**Crystals of space group P3m1 and their minimum optical phonon frequency, formation energy and mean nearest-neighbour distance**

Here we look at 17 crystals of space group P3m1. For each one, MACE-MPA-0 calculations in MACE 0.3.16 gave the minimum optical phonon frequency, formation energy and mean nearest-neighbour distance shown in the table.

| crystal | min. optical phonon at Γ (cm⁻¹) | formation energy (eV/atom) | mean nearest-neighbour distance (Å) |
|---|---|---|---|
| ZrHfNb2N4 | 108.2 | −1.43 | 2.236 |
| Sr4AlGa3Si4H4 | 89.5 | −0.46 | 2.124 |
| AlGaIn6N8 | 78.0 | −0.21 | 2.028 |
| HfWN | 78.0 | −0.73 | 2.168 |
| LaYSe3 | 57.4 | −1.86 | 2.926 |
| Al2GaInP4 | 55.6 | −0.45 | 2.410 |
| V4GeSnC4 | 52.0 | 0.14 | 2.021 |
| Nb6WC2N5 | 48.3 | −0.69 | 2.224 |
| AgAuPd2Sb2 | 45.1 | −0.16 | 2.836 |
| Ge11Sn | 36.8 | 0.02 | 2.487 |
| ZnBeCdSe3 | 36.5 | −0.63 | 2.396 |
| BeCd3Se2S2 | 32.1 | −0.61 | 2.454 |
| SnPb2SeS2 | 26.0 | −0.50 | 2.984 |
| YZr2Ti | 22.0 | 0.13 | 3.076 |
| Zn2HgS3 | 20.9 | −0.56 | 2.403 |
| LaY2GaO6 | −84.9 | −3.03 | 2.240 |
| HfSi2GeS8 | −120.4 | −0.29 | 2.171 |

The formation energy does not follow the minimum optical phonon frequency in any clear way here. Among these crystals, LaY2GaO6 has the lowest formation energy (−3.03 eV/atom) and V4GeSnC4 the highest (0.14 eV/atom). The 3 crystals that contain yttrium have a mean formation energy of −1.59 eV/atom, the others one of −0.47 eV/atom.

A negative value in this phonon table marks an imaginary frequency, and an imaginary frequency means the structure is unstable in this form.